A table of density, volume per atom and formation energy for crystals of space group Pmma

In this example we look at 8 crystals of space group Pmma. For each of them the table gives the density, volume per atom and formation energy, all calculated with PBEsol using VASP 6.6.1.

| crystal | density (g/cm³) | volume per atom (Å³) | formation energy (eV/atom) |
|---|---|---|---|
| MnPtTe2 | 10.2 | 20.6 | -0.096 |
| PtRe | 21.7 | 14.6 | -0.078 |
| Y2MnCo2Ni | 7.6 | 14.9 | -0.189 |
| WGe | 14.3 | 14.9 | 0.335 |
| TiNbO4 | 3.2 | 18.0 | -2.793 |
| FeRuSi4 | 5.6 | 13.2 | -0.478 |
| Ni3AuSn4 | 9.7 | 18.1 | -0.273 |
| TiPd | 8.5 | 15.1 | -0.566 |

As a rule of thumb for this table, a higher formation energy mostly comes with a higher density, even if not every pair of crystals follows it. We should not expect the rule to hold for every pair. For Y2MnCo2Ni and Ni3AuSn4, the formation energy values are -0.189 eV/atom and -0.273 eV/atom, so Y2MnCo2Ni has the higher one, but the density values are 7.6 g/cm³ and 9.7 g/cm³, and the density of Y2MnCo2Ni is lower. Reading down the column, we find that the density is highest for PtRe, at 21.7 g/cm³, and lowest for TiNbO4, at 3.2 g/cm³.